# Results for the effective electron mass and mean nearest-neighbour distance of crystals that contain germanium

Calculations with rev-vdW-DF2 in VASP gave the effective electron mass and mean nearest-neighbour distance for 11 crystals that contain germanium, which are tabulated below. The column for mean atomic mass followed from the composition alone and did not depend on the calculations.

```
crystal      structure  electron mass (mₑ)  mean nearest-neighbour distance (Å)  mean atomic mass (u)
GeH              P-3m1                0.05                                 1.55                  36.8
MgGeO2          Cmc2_1                0.42                                 1.94                  32.2
MgCdGe2O4         P4mm                0.72                                 2.10                  43.2
In2Ge2O5         P-3m1                0.18                                 2.25                  50.5
GeSnS2          P2_1/c                0.28                                 2.51                  63.9
Ge3PbTe2SeS         Pm                0.27                                 2.62                  98.9
Ge3SnTeSe3          Pm                0.23                                 2.63                  87.6
Ge2BiSbS5         P3m1                0.23                                 2.71                  70.7
GeSnTeSe        Pmc2_1                0.18                                 2.73                  99.5
GePbI2Br2         R-3m                0.44                                 3.05                 115.6
La2GeBr2          R-3m                0.36                                 3.07                 102.1
```

The mean nearest-neighbour distance ranged from 1.55 Å for GeH to 3.07 Å for La2GeBr2. A larger mean nearest-neighbour distance was, as a rule, accompanied by a higher mean atomic mass. Against this tendency, the mean nearest-neighbour distance of Ge2BiSbS5 (2.71 Å) exceeded that of Ge3PbTe2SeS (2.62 Å), while the mean atomic mass of Ge2BiSbS5, at 70.7 u, was lower than that of Ge3PbTe2SeS, at 98.9 u. It should be kept in mind that such calculations did not determine whether each of these crystals can be made, as some are purely hypothetical.